Crystals of space group P1 that contain tellurium, calculated bulk modulus, shear modulus and lattice parameter b

Calculated values (PET-OMAD-S, UPET) of the bulk modulus, shear modulus and lattice parameter b for 8 crystals of space group P1 that contain tellurium follow.

```
crystal,bulk modulus (GPa),shear modulus (GPa),b (Å)
AlAgSiTe3Se,32.5,19,5.9946
CdPb3Te2SeS,47.9,20,7.4870
GeSnBi2Te5,31.0,18,7.5147
Mg2ZnCdTe4,38.3,14,8.6351
ZnCdHg10Te12,31.4,13,8.9382
ZnCd3HgTe5,41.6,15,9.0510
Zn2Cd3Hg5Te10,41.7,14,9.0669
Mg2ZnCd2HgTe6,39.2,13,9.0714
```

The largest lattice parameter b in the table belongs to Mg2ZnCd2HgTe6 (9.0714 Å), the smallest to AlAgSiTe3Se (5.9946 Å). On the whole, as shear modulus rises, lattice parameter b falls, with some departures.

The tendency fails for Zn2Cd3Hg5Te10 and ZnCdHg10Te12. Although Zn2Cd3Hg5Te10 has the higher shear modulus (14 GPa against 13 GPa), its lattice parameter b is larger (9.0669 Å against 8.9382 Å). The mean lattice parameter b is 8.9525 Å among the 5 crystals that contain zinc and 6.9988 Å among the rest.